Minimum optical phonon frequency, mean nearest-neighbour distance and maximum zone-centre phonon frequency without LO shift of crystals that contain bromine: Calculated Values

The minimum optical phonon frequency, mean nearest-neighbour distance and maximum zone-centre phonon frequency without LO shift of 16 crystals that contain bromine were computed in SIESTA at the vdW-DF-cx level and are listed here.

```
crystal	structure	min. optical phonon at Γ (cm⁻¹)	mean nearest-neighbour distance (Å)	max. phonon at Γ, no LO shift (cm⁻¹)
AlAuBrN	R3m	-156.45	2.15	716.48
CuAuIBr	Pmm2	-30.42	2.58	150.27
NbPBr	P-6m2	30.11	2.59	300.39
Cs5Br2Cl3	Cmmm	30.17	3.56	146.01
YBr	P-3m1	38.25	2.90	229.27
Cs3BrCl2	Immm	39.47	3.48	118.17
LiBr	wurtzite	42.38	2.56	343.76
CaBr2	Pnnm	42.75	2.89	215.11
InBrO	Pmmn	46.83	2.35	600.62
Mg2AsBr	R3m	49.17	2.59	332.61
Sc2I3Br3	R3	51.02	2.73	278.88
Ag3SBr	R3	56.05	2.58	282.34
Ba2Br2O	Ibam	58.49	2.83	420.42
Sc2Br3F3	R3	62.05	2.27	401.74
Sc2Br3Cl3	R3	66.66	2.54	334.27
CrSBr	Pmmn	70.88	2.42	366.26
```

In most pairs, the crystal with the higher maximum zone-centre phonon frequency without LO shift has the smaller mean nearest-neighbour distance. Ba2Br2O and CuAuIBr run against this tendency: Ba2Br2O has the higher maximum zone-centre phonon frequency without LO shift (420.42 cm⁻¹ against 150.27 cm⁻¹), yet its mean nearest-neighbour distance is larger, 2.83 Å against 2.58 Å. Of all entries, Cs5Br2Cl3 reaches the largest mean nearest-neighbour distance (3.56 Å) and AlAuBrN the smallest (2.15 Å).

Negative entries among the phonon frequencies correspond to imaginary modes. A structure with an imaginary frequency is not stable in its present form.